## Table of density and volume per atom for crystals that contain gallium

SevenNet-0 calculations in SevenNet gave the density and volume per atom listed here for 9 crystals that contain gallium. Mean atomic masses were taken from the formulas and were not a result of the calculations.

| crystal | density (g/cm³) | volume per atom (Å³) | mean atomic mass (u) |
|---|---|---|---|
| GaAlN2 (R-3m) | 5.80 | 8.934 | 31.2 |
| La2Ga5In5Ni (I-4m2) | 6.76 | 23.792 | 96.9 |
| Sc3GaInN5 (I4mm) | 5.64 | 11.467 | 38.9 |
| Ga3InSb2As2 (Cm) | 5.27 | 28.269 | 89.7 |
| Ba3TaGa3Si2O14 (P321) | 5.29 | 14.777 | 47.1 |
| Ga2S3 (Cc) | 3.47 | 22.556 | 47.1 |
| GaInP2 (R3m) | 4.33 | 23.627 | 61.6 |
| MgZnGa4N4F4 (F-43m) | 4.77 | 12.451 | 35.8 |
| GaInSbP (Pm) | 4.98 | 28.116 | 84.3 |

Where the mean atomic mass was higher, the volume per atom was mostly larger too. Against this tendency, La2Ga5In5Ni had a higher mean atomic mass than Ga3InSb2As2 (96.9 u and 89.7 u) but a smaller volume per atom (23.792 Å³ and 28.269 Å³).